This data set lists the maximum zone-centre phonon frequency without LO shift, Fermi velocity, c-axis Drude plasma energy and minimum optical phonon frequency of 13 crystals of two elements, all calculated with PBE in VASP.

```
crystal	max. phonon at Γ, no LO shift (cm⁻¹)	mean Fermi velocity (×10⁵ m/s)	c-axis Drude plasma energy (eV)	min. optical phonon at Γ (cm⁻¹)
Al2Co (I4/mmm)	453	3.2	2.8	225.36
SnP (I4mm)	230	13.0	2.9	188.88
LiPd (WC type)	388	7.4	3.4	187.25
WGe (WC type)	271	4.8	4.4	212.28
NiPd (P-3m1)	258	2.0	5.3	64.05
Al2Ir (P4/mmm)	368	8.5	5.4	185.88
FeCo2 (I4/mmm)	262	3.7	5.6	151.35
Co2Ir (I4/mmm)	265	3.0	5.8	131.81
FePd (P4/mmm)	234	4.6	6.3	163.37
TaW2 (P-3m1)	187	7.1	7.2	147.43
MnPt (P4/mmm)	209	6.0	7.2	175.01
TaAs2 (I4/mmm)	208	8.8	7.9	155.49
W2Mo (P-3m1)	224	7.6	7.9	155.86
```

Looking at the c-axis Drude plasma energy and the maximum zone-centre phonon frequency without LO shift side by side, one tends to fall as the other rises: a higher c-axis Drude plasma energy mostly comes with a lower maximum zone-centre phonon frequency without LO shift. One departure from this trend is Al2Ir: its c-axis Drude plasma energy of 5.4 eV is higher than that of SnP (2.9 eV), yet its maximum zone-centre phonon frequency without LO shift, 368 cm⁻¹, is higher than the 230 cm⁻¹ of SnP. Although the c-axis Drude plasma energy of NiPd is close to that of Al2Ir, at 5.3 eV compared with 5.4 eV, the two crystals have clearly different maximum zone-centre phonon frequencies without LO shift, 258 cm⁻¹ for NiPd and 368 cm⁻¹ for Al2Ir.